**Calculated electron affinity, ionisation energy and band gap of films that contain arsenic**

This table gives calculated electron affinity, ionisation energy and band gap for 9 films that contain arsenic. The method is PBEsol+D3(BJ), and the program is VASP. Before these calculations, all structures were relaxed with a different method, PBEsol.

| crystal | crystal structure | film | electron affinity (eV) | ionisation energy (eV) | band gap (eV) |
|---|---|---|---|---|---|
| CdAs(010) | Pbca | 11.7 Å | 4.20 | 4.6 | 0.4 |
| AlGa3In2As6(10-10) | P31m | 18.4 Å | 4.19 | 4.9 | 0.7 |
| InBAsP(11-20) | P3m1 | 7.4 Å | 4.18 | 4.9 | 0.7 |
| GaAs(110) | zinc blende | 8.0 Å | 4.05 | 5.0 | 0.9 |
| AlGaInAs3(10-10) | – | 7 Å, As at the surface | 4.05 | 4.9 | 0.9 |
| GaAlAs2(010) | Pmc2_1 | 13.8 Å | 3.93 | 5.1 | 1.2 |
| Al2Ga2In2Sb3As3(10-10) | – | 7 Å, Sb at the surface | 3.92 | 4.1 | 0.1 |
| Cd2AsBr(11-20) | P3m1 | 4.4 Å | 3.68 | 5.6 | 1.9 |
| Al3InSb3As(11-20) | R3m | 4.3 Å | 3.46 | 4.3 | 0.8 |

In general, the band gap is larger where the ionisation energy is higher, though not in every case. AlGa3In2As6(10-10) and Al3InSb3As(11-20) go against the tendency. With 4.9 eV against 4.3 eV, the ionisation energy of AlGa3In2As6(10-10) is higher, while its band gap, 0.7 eV, is smaller than that of Al3InSb3As(11-20), 0.8 eV. The 5 crystals that contain indium have a mean band gap of 0.6 eV, the others one of 1.1 eV.